The following table contains calculated values of minimum direct gaps for 7 crystals that contain hydrogen. The calculations were carried out in VASP 6.6.1 with HSE03. A different method, r2SCAN+D3(BJ), had been used to relax the crystal structures before these calculations were made. Unlike the other values, the mean atomic mass is not a calculated result. It is taken from the formula.

```
crystal             minimum direct gap (eV)  mean atomic mass (u)
K2CdH2Br2 (P4/mmm)                     3.52                  50.3
K2SrH2Br2 (P4/mmm)                     3.80                  46.8
K2CaH2Br2 (P4/mmm)                     4.52                  40.0
Au5HI4 (I4/mmm)                        0.62                 149.3
Au5HCl4 (I4/mmm)                       0.67                 112.8
Au5HBr4 (I4/mmm)                       0.53                 130.5
K2ZnH2Br2 (P4/mmm)                     3.75                  43.6
```

Of all crystals in the table, K2CaH2Br2 has the largest minimum direct gap, 4.52 eV, while Au5HBr4 has the smallest minimum direct gap, 0.53 eV. It can be seen that minimum direct gap and mean atomic mass mostly run in opposite directions: the crystals with a larger minimum direct gap usually have a lower mean atomic mass. The trend does not hold everywhere. Compared with K2ZnH2Br2, K2SrH2Br2 has a larger minimum direct gap (3.80 eV against 3.75 eV), but its mean atomic mass is higher (46.8 u against 43.6 u). When the mean minimum direct gap is taken separately, 3.90 eV is obtained for the 4 crystals that contain potassium and 0.61 eV for the others.